# Table of effective hole mass and band gap for crystals of three elements

Here are 6 crystals of three elements with their effective hole mass and band gap, calculated with RPBE+U using VASP 6.6.1. Relaxation of the structures was done earlier, with PBEsol.

| crystal | structure | hole mass (mₑ) | band gap (eV) |
|---|---|---|---|
| ZrPb3O5 | I4/mcm | 0.5 | 1.6 |
| HfGeO4 | I-4m2 | 4.0 | 3.1 |
| InBO3 | R-3c | 1.6 | 3.1 |
| ScBO3 | R-3c | 1.7 | 4.4 |
| TiSi2O6 | C222 | 2.2 | 4.6 |
| LuBO3 | R-3c | 1.3 | 5.3 |

Looking at effective hole mass, HfGeO4 comes out highest at 4.0 mₑ and ZrPb3O5 lowest at 0.5 mₑ. As far as this table goes, knowing the effective hole mass tells you little about the band gap.